This table holds the outward shift of the neighbours and defect formation energy of 7 cobalt vacancies in crystals that contain platinum, calculated with PET-OMat-S in UPET 0.3.1.

```json
[
  {"crystal": "Co2PtSi6", "crystal structure": "Immm", "defect": "Co vacancy, cell of 35 atoms", "mean outward shift of neighbours (Å)": -0.071, "defect formation energy (eV)": 2.84},
  {"crystal": "Fe6CoPt", "crystal structure": "P4/mmm", "defect": "Co vacancy, cell of 31 atoms", "mean outward shift of neighbours (Å)": -0.065, "defect formation energy (eV)": 1.84},
  {"crystal": "Al5Co2Cu2Pt", "crystal structure": "P4mm", "defect": "Co vacancy (site 2 of 2), cell of 39 atoms", "mean outward shift of neighbours (Å)": -0.063, "defect formation energy (eV)": 1.13},
  {"crystal": "FeCoNiPt", "crystal structure": "P4/mmm", "defect": "Co vacancy, cell of 31 atoms", "mean outward shift of neighbours (Å)": -0.020, "defect formation energy (eV)": 1.80},
  {"crystal": "FeCo2Pt", "crystal structure": "Pmmm", "defect": "Co vacancy, cell of 31 atoms", "mean outward shift of neighbours (Å)": -0.011, "defect formation energy (eV)": 1.68},
  {"crystal": "Fe2Co3Pt3", "crystal structure": "P-4m2", "defect": "Co vacancy (next to 4 Co, 4 Fe and 4 Pt), cell of 31 atoms", "mean outward shift of neighbours (Å)": -0.007, "defect formation energy (eV)": 1.78},
  {"crystal": "Al4CoNiPt2", "crystal structure": "Amm2", "defect": "Co vacancy, +1.5% biaxial strain in the (001) plane, cell of 31 atoms", "mean outward shift of neighbours (Å)": -0.004, "defect formation energy (eV)": 0.75}
]
```

The Co vacancy in Al4CoNiPt2 has the largest outward shift of the neighbours in the table, −0.004 Å, and the Co vacancy in Co2PtSi6 has the smallest outward shift of the neighbours, −0.071 Å. As a rule in this table, a larger outward shift of the neighbours goes together with a lower defect formation energy. An exception is the Co vacancy in Fe2Co3Pt3: its outward shift of the neighbours is larger than that of the Co vacancy in Al5Co2Cu2Pt (−0.007 Å against −0.063 Å), yet its defect formation energy is higher (1.78 eV against 1.13 eV).

Defect energies are for neutral defects, with atoms exchanged with the pure elements.